Below are 8 crystals of two elements with their band gaps. The values were calculated with PBE0, using the unnamed plane-wave code. The mean atomic mass in the table is not a calculated result. It follows from the formula.

\begin{tabular}{lrr}
\hline
crystal & mean atomic mass (u) & band gap (eV) \\
\hline
Sr2C (antifluorite) & 62 & 0.96 \\
BP (P6\_3/mmc) & 21 & 1.92 \\
AgI (rock salt) & 117 & 2.55 \\
Be2C (antifluorite) & 10 & 2.60 \\
SnS2 (CdI2 type) & 61 & 3.09 \\
Na2Te (antifluorite) & 58 & 3.48 \\
Li2Se (antifluorite) & 31 & 4.48 \\
NaI (zinc blende) & 75 & 5.51 \\
\hline
\end{tabular}

Of the crystals in the table, NaI has the largest band gap, 5.51 eV, and Sr2C the smallest band gap, 0.96 eV. I see no clear link between the mean atomic mass and the band gap here.